The values in this table are calculated elastic constant C33, basal-plane Drude plasma energy, density and basal-plane product of resistivity and mean free path for 7 crystals that contain tantalum, obtained with r2SCAN as implemented in the unnamed plane-wave code.

| crystal | C33 (GPa) | basal-plane Drude plasma energy (eV) | density (g/cm³) | basal-plane product of resistivity and mean free path (×10⁻¹⁶ Ω m²) |
|---|---|---|---|---|
| TaW2Mo (P4/mmm) | 484 | 6.757 | 16.46 | 10.673 |
| TaAlCoRu (P4mm) | 408 | 4.216 | 11.08 | 10.930 |
| TaNbW2 (P4/mmm) | 383 | 7.990 | 15.86 | 6.428 |
| TaWGe4 (P4/mmm) | 380 | 4.620 | 11.67 | 15.684 |
| TaMo2 (P-3m1) | 330 | 7.256 | 12.65 | 8.361 |
| TiTaW2 (P4/mmm) | 312 | 7.868 | 15.12 | 4.887 |
| TiTaAlRh (P4mm) | 220 | 3.770 | 9.44 | 12.485 |

Across the table, the basal-plane Drude plasma energy tends to be higher in crystals whose density is higher. TaW2Mo and TiTaW2 go against this tendency. The density of TaW2Mo is higher (16.46 g/cm³ against 15.12 g/cm³), yet its basal-plane Drude plasma energy is lower: 6.757 eV against 7.868 eV. The density is highest for TaW2Mo (16.46 g/cm³) and lowest for TiTaAlRh (9.44 g/cm³). Averaged over the 4 crystals that contain tungsten, the density is 14.78 g/cm³. For the rest it is 11.06 g/cm³.